### Net spin moment per atom and formation energy in a set of crystals that contain platinum

The net spin moment per atom and formation energy shown below were not measured but calculated, with r2SCAN in VASP 6.6.1, for 11 crystals that contain platinum. We should keep in mind that the mean atomic mass is fixed by the formula and is therefore not a calculated result.

| crystal | structure | net moment per atom (μB) | mean atomic mass (u) | formation energy (eV/atom) |
|---|---|---|---|---|
| Fe3Ni3Pt2 | P-4m2 | 1.55 | 92 | -0.221 |
| GaFe2Pt | F-43m | 1.37 | 94 | -0.326 |
| FeNiPt2 | P4/mmm | 1.28 | 126 | -0.304 |
| Fe2NiCu4Pt | Amm2 | 0.92 | 77 | -0.005 |
| Co2NiPt12 | I4/m | 0.66 | 168 | -0.078 |
| FeNiCu5Pt | Amm2 | 0.49 | 78 | -0.014 |
| CoPtCl6 | R-3 | 0.38 | 58 | -0.696 |
| CoPtF6 | R-3 | 0.38 | 46 | -1.841 |
| Al7Co5Pt2 | P2/m | 0.22 | 62 | -0.709 |
| Mn3PtC | P-4m2 | 0.00 | 74 | -0.365 |
| Mn3PtO | P-4m2 | 0.00 | 75 | -0.954 |

- The mean atomic mass and the net spin moment per atom generally go up together here: where the mean atomic mass is higher, the net spin moment per atom is usually larger too.
- Not every pair follows the trend, however. Co2NiPt12 has a higher mean atomic mass than Fe3Ni3Pt2, with 168 u compared with 92 u, but its net spin moment per atom of 0.66 μB is smaller than the 1.55 μB of Fe3Ni3Pt2.
- The tendency also fails for Mn3PtC compared with CoPtF6. Here Mn3PtC is the crystal with the higher mean atomic mass (74 u versus 46 u), and still its net spin moment per atom is smaller, since it comes to 0.00 μB, whereas CoPtF6 has 0.38 μB.
- Among the crystals listed, 5 contain iron. Their net spin moment per atom averages 1.12 μB, compared with 0.27 μB for the others.